This table collects 11 crystals that contain fluorine. Their formation energy and band gap were calculated with VASP at the PBE+D3(BJ) level. Mean atomic masses are taken from the formulas and are not part of the calculated output.

| crystal | formation energy (eV/atom) | band gap (eV) | mean atomic mass (u) |
|---|---|---|---|
| ReAsF (P-6m2) | −0.1163 | 0.00 | 93.4 |
| WMoN2F2 (P-6m2) | −0.2044 | 0.00 | 57.6 |
| CaHgH3F (Amm2) | −0.6806 | 0.00 | 43.8 |
| ZnCdH2F2 (Cmmm) | −0.9086 | 0.98 | 36.3 |
| Li2AuF5 (Cmcm) | −1.9541 | 1.22 | 38.2 |
| Li3AgAuF5 (Imm2) | −2.0318 | 0.00 | 42.1 |
| VOF3 (Pnc2) | −2.4906 | 2.16 | 24.8 |
| VOF3 (P2_1/c) | −2.5889 | 3.28 | 24.8 |
| TaSbF8 (Cmmm) | −2.6735 | 2.44 | 45.5 |
| Sc2Br3F3 (R3) | −2.8610 | 3.02 | 48.3 |
| Ba2SnPbF8 (P4mm) | −3.1245 | 3.44 | 62.7 |

Crystals with a higher formation energy tend to have a smaller band gap, though not in every case. The trend does not hold for ZnCdH2F2 and Li3AgAuF5. ZnCdH2F2 has a higher formation energy than Li3AgAuF5 (−0.9086 eV/atom and −2.0318 eV/atom). Its band gap of 0.98 eV is still larger than the 0.00 eV of Li3AgAuF5. Of all entries, Ba2SnPbF8 has the lowest formation energy and ReAsF the highest, at −3.1245 eV/atom and −0.1163 eV/atom respectively.